# Crystals that contain sulfur compared by density, minimum direct gap, volume per atom and effective hole mass

Below are density, minimum direct gap, volume per atom and effective hole mass of 7 crystals that contain sulfur. None of the values is measured. They were computed in VASP with r2SCAN.

```
crystal      structure  density (g/cm³)  minimum direct gap (eV)  volume per atom (Å³)  hole mass (mₑ)
Li2ScBiS4         C2/m              4.2                      2.1                 19.74            0.69
ZnPbS2           P-4m2              5.3                      1.9                 26.43            0.61
MgZn3Te2S2        P3m1              4.5                      1.0                 24.73            0.32
Ba2Ca2BiAsS       I4mm              4.6                      0.8                 34.46            0.29
Cd3Te2S             Cm              5.4                      0.7                 31.73            0.23
CdHgS2              Cm              6.1                      0.6                 25.82            0.23
ZnHg2S3           P3m1              6.5                      0.4                 23.82            0.15
```

For density, ZnHg2S3 leads with 6.5 g/cm³. Li2ScBiS4 comes last with 4.2 g/cm³. The minimum direct gap and the density tend to move in opposite directions. Crystals with a larger minimum direct gap mostly have a lower density. ZnPbS2 goes against this trend. Its minimum direct gap is larger than that of MgZn3Te2S2, 1.9 eV against 1.0 eV. Yet its density is higher, 5.3 g/cm³ against 4.5 g/cm³.